# Crystals of three elements: calculated onset of strong absorption, median optical transition energy and refractive index at 193 nm

Using VASP at the r2SCAN (shifted to the HSEsol gap) level, we calculated the onset of strong absorption, median optical transition energy and refractive index at 193 nm of 11 crystals of three elements. The results are tabulated below. The mean atomic mass is derived from the formula alone and is included for reference.

```
crystal          structure  onset of absorption above 10 per μm (eV)  median optical transition energy (eV)  mean atomic mass (u)  refractive index at 193 nm
GeSnO3    cubic perovskite                                       3.9                                   5.67                    48                        1.33
HfGeO3    cubic perovskite                                       3.3                                   5.68                    60                        1.71
TiGeO3    cubic perovskite                                       3.8                                   5.70                    34                        2.26
Mn3TeO6                R-3                                       4.2                                  10.21                    39                        2.23
Mn3MoO6                R-3                                       1.4                                   2.27                    36                        1.91
AlCuS2              Pmn2_1                                       3.3                                   6.98                    39                        2.62
Pb3Te2Se            I4/mmm                                       1.6                                   2.48                   159                        1.25
Mg2ZnAs2              P3m1                                       2.3                                   4.13                    53                        1.23
Ge3Te2Se            I4/mmm                                       0.8                                   1.57                    92                        1.04
Mg2HgAs2              P3m1                                       1.6                                   3.06                    80                        1.11
ZrGeO3    cubic perovskite                                       3.3                                   5.56                    42                        1.74
```

As a rule, though not in every case, the refractive index at 193 nm is lower where the mean atomic mass is higher. For Pb3Te2Se and Mg2HgAs2 the pattern is reversed: Pb3Te2Se has the higher mean atomic mass (159 u vs 80 u) but the higher refractive index at 193 nm (1.25 vs 1.11). The refractive index at 193 nm decreases at each step along TiGeO3 2.26, ZrGeO3 1.74, HfGeO3 1.71, in which a single element is replaced by the next one down its group.